For 14 crystals that contain tin, the volume per atom and effective electron mass were calculated with PBE in the unnamed code, and the results are collected in the table. The mean atomic mass follows from the formula alone and does not come from the calculations. With PBE, calculated volumes tend to be slightly too large, so the densities come out slightly low.

\begin{tabular}{lrrr}
\hline
crystal & volume per atom (Å³) & electron mass (mₑ) & mean atomic mass (u) \\
\hline
Sc2Sn2Te5 (Cm) & 32.2 & 0.785 & 107.26 \\
Ge3SnTe2Se2 (Pm) & 27.3 & 0.243 & 93.72 \\
ZnCd3Sn2Se5S (P3m1) & 30.3 & 0.226 & 88.91 \\
HfSnPb2O6 (P4mm) & 14.4 & 0.359 & 80.76 \\
HfCd2SnO6 (R3) & 13.0 & 0.254 & 61.80 \\
NaSnP (P6\_3mc) & 26.2 & 0.280 & 57.56 \\
BaCaHfSnO6 (I-4) & 13.9 & 0.395 & 57.06 \\
SnAs2H5CI3 (Amm2) & 29.7 & 0.574 & 55.53 \\
Ba3Ti2SnO9 (Cmmm) & 13.5 & 2.417 & 51.36 \\
Sr4ZrSn3O12 (P4/m) & 13.8 & 0.403 & 49.49 \\
SiGeSn4N8 (Pm) & 15.2 & 0.160 & 49.12 \\
ZrGeSn2O8 (I-4) & 11.3 & 0.267 & 44.11 \\
Si2GeSn3N8 (Pm) & 14.1 & 0.227 & 42.64 \\
Mg3ZrSn2O9 (P-3m1) & 13.8 & 0.314 & 36.37 \\
\hline
\end{tabular}

The largest effective electron mass in the table belongs to Ba3Ti2SnO9 (2.417 mₑ), the smallest to SiGeSn4N8 (0.160 mₑ). There is no obvious connection here between the effective electron mass and the mean atomic mass. Although their effective electron mass is almost identical, at 0.226 mₑ for ZnCd3Sn2Se5S and 0.227 mₑ for Si2GeSn3N8, the two differ clearly in mean atomic mass, with 88.91 u and 42.64 u.